A table of minimum direct gap and effective electron mass for crystals of space group P4/mmm

The table below lists the minimum direct gap and effective electron mass of 6 crystals of space group P4/mmm, and every value in it was calculated with MS2 in VASP. The structures used here were not relaxed with the same method but had been relaxed beforehand with PBE.

| crystal | minimum direct gap (eV) | electron mass (mₑ) |
|---|---|---|
| Ca2ZrTiO6 | 2.84 | 0.63 |
| LiMg6GaO8 | 3.15 | 0.42 |
| TiGe2SnO6 | 1.90 | 0.29 |
| La2LuAlO6 | 2.45 | 0.59 |
| CaCdF4 | 4.53 | 0.50 |
| La2ScAlO6 | 3.13 | 0.56 |

If we sort the table by effective electron mass, Ca2ZrTiO6 comes out on top with 0.63 mₑ, and TiGe2SnO6 sits at the bottom with 0.29 mₑ. Knowing the effective electron mass of a crystal in this table does not tell us much about its minimum direct gap, since the two show no clear relation here.